## Band gap and surface energy of films with (001) faces that contain zinc

The values below are calculated with PBEsol in Quantum ESPRESSO and cover the band gap and surface energy of 15 films with (001) faces that contain zinc.

```json
[
  {"crystal": "Zn(001)", "crystal structure": "fcc", "film": "5.8 Å", "band gap (eV)": 0.000, "surface energy (J/m²)": 1.07},
  {"crystal": "NaZnF3(001)", "crystal structure": "Pnma", "film": "8.1 Å", "band gap (eV)": 3.725, "surface energy (J/m²)": 0.50},
  {"crystal": "ZnWO4(001)", "crystal structure": "P2/c", "film": "4.9 Å", "band gap (eV)": 3.912, "surface energy (J/m²)": 0.72},
  {"crystal": "ZnSn2O5(001)", "crystal structure": "Cmcm", "film": "15.4 Å", "band gap (eV)": 0.787, "surface energy (J/m²)": 1.70},
  {"crystal": "Mg2Zn(001)", "crystal structure": "C2/m", "film": "14.2 Å", "band gap (eV)": 0.000, "surface energy (J/m²)": 0.82},
  {"crystal": "ZnSnSb2(001)", "crystal structure": "P-4m2", "film": "18.8 Å", "band gap (eV)": 0.000, "surface energy (J/m²)": 0.20},
  {"crystal": "Mg4ZnO5(001)", "crystal structure": "Immm", "film": "22.4 Å", "band gap (eV)": 1.943, "surface energy (J/m²)": 2.31},
  {"crystal": "Mg3Zn2O5(001)", "crystal structure": "Immm", "film": "7.5 Å", "band gap (eV)": 0.950, "surface energy (J/m²)": 2.19},
  {"crystal": "SrZnO2(001)", "crystal structure": "Pnma", "film": "11.3 Å", "band gap (eV)": 1.880, "surface energy (J/m²)": 1.04},
  {"crystal": "Zn2Ni3Sn2(001)", "crystal structure": "C2/m", "film": "4.7 Å", "band gap (eV)": 0.000, "surface energy (J/m²)": 1.19},
  {"crystal": "ZnSnO3(001)", "crystal structure": "C2/m", "film": "17.7 Å", "band gap (eV)": 1.337, "surface energy (J/m²)": 0.68},
  {"crystal": "Ba2ZnO3(001)", "crystal structure": "C2/c", "film": "18.7 Å", "band gap (eV)": 2.459, "surface energy (J/m²)": 0.78},
  {"crystal": "CaZnAg(001)", "crystal structure": "C2/m", "film": "5.3 Å", "band gap (eV)": 0.000, "surface energy (J/m²)": 0.71},
  {"crystal": "ZnSiO3(001)", "crystal structure": "C2/m", "film": "11.0 Å", "band gap (eV)": 2.919, "surface energy (J/m²)": 0.76},
  {"crystal": "ZnBeHg2(001)", "crystal structure": "P2_1", "film": "18.8 Å", "band gap (eV)": 0.000, "surface energy (J/m²)": 0.33}
]
```

We find no clear connection between the band gap and the surface energy of these crystals. Mg4ZnO5(001) has the highest surface energy in the table (2.31 J/m²), and ZnSnSb2(001) has the lowest surface energy (0.20 J/m²). The mean surface energy is 1.77 J/m² among the 3 crystals that contain magnesium and 0.81 J/m² among the others.